# Computed values for crystals of space group R3 that contain oxygen: minimum direct gaps

The following data cover 7 crystals of space group R3 that contain oxygen. Their minimum direct gaps were calculated with BLYP, using SIESTA 5.4.2. Before these calculations, the crystal structures were relaxed with PBE. The mean atomic mass is not a calculated result but follows from the formula.

| crystal | minimum direct gap (eV) | mean atomic mass (u) |
|---|---|---|
| Lu2ScAlO6 | 4.755 | 52 |
| Y2AlGaO6 | 3.593 | 37 |
| ScAlGa2O6 | 3.448 | 31 |
| ScAlBi2O6 | 3.093 | 59 |
| SrAl2SnO6 | 2.227 | 36 |
| AlGaIn2O6 | 2.087 | 42 |
| BaAl2SnO6 | 1.858 | 41 |

Of the crystals listed, Lu2ScAlO6 has the largest minimum direct gap (4.755 eV) and BaAl2SnO6 the smallest minimum direct gap (1.858 eV). Within this set of crystals, the mean atomic mass cannot be read off from the minimum direct gap. Averaged over the 3 crystals that contain scandium, the minimum direct gap is 3.765 eV. For the others the mean is 2.441 eV.